**Crystals of space group P-6m2 that contain carbon, with calculated density and Fermi velocity**

The table below gives density and Fermi velocity for 7 crystals of space group P-6m2 that contain carbon, calculated with PBEsol using VASP 6.6.1.

| crystal | density (g/cm³) | mean Fermi velocity (×10⁵ m/s) |
|---|---|---|
| NbCrC2 | 7.219 | 3.1 |
| VBC | 5.440 | 4.3 |
| WBC | 12.751 | 5.2 |
| TiMoC2 | 5.959 | 5.7 |
| TiNbC2 | 5.528 | 5.9 |
| AlMoC2 | 5.359 | 7.7 |
| MgBC | 3.012 | 11.4 |

The density and the Fermi velocity mostly move in opposite directions: a higher density usually comes with a lower Fermi velocity. TiMoC2 and VBC go against this tendency. TiMoC2 has the higher density of the two (5.959 g/cm³ against 5.440 g/cm³), yet its Fermi velocity (5.7 ×10⁵ m/s) is higher than that of VBC (4.3 ×10⁵ m/s). Of the crystals listed, WBC has the highest density (12.751 g/cm³) and MgBC the lowest (3.012 g/cm³).